Results for films that contain selenium: band gap, electron affinity and surface energy

Here are 9 films that contain selenium. For each one we give the band gap, electron affinity and surface energy, calculated with PBE in VASP.

```
crystal	crystal structure	film	band gap (eV)	electron affinity (eV)	surface energy (J/m²)
Cs2Se3(100)	Cmc2_1	8.1 Å	1.1	3.252	0.14
TlAgSe(010)	Pnma	7.0 Å	1.1	3.613	0.16
Mg3Te2Se(10-10)	P6_3mc	3.9 Å	2.6	3.046	0.26
Pb4SeS3(11-20)	R-3m	4.3 Å	1.7	3.091	0.17
GaInTeSe(100)	C2	4.2 Å	1.3	3.987	0.12
Hg5Te2Se2S(11-20)	R3m	6.8 Å	0.7	4.556	0.12
Al2SeS(100)	Pmn2_1	3.7 Å	2.2	3.406	0.43
Cd5Te2Se3(100)	Imm2	9.0 Å	1.4	4.182	0.22
Zn3Se2S(11-20)	P3m1	8.0 Å	2.0	3.827	0.31
```

Compare the surface energy with the band gap. On the whole, a higher surface energy comes with a larger band gap. The tendency does not always hold. For Cs2Se3(100) the surface energy is 0.14 J/m², for GaInTeSe(100) it is 0.12 J/m². The band gap of Cs2Se3(100) is 1.1 eV, which is smaller than the 1.3 eV of GaInTeSe(100).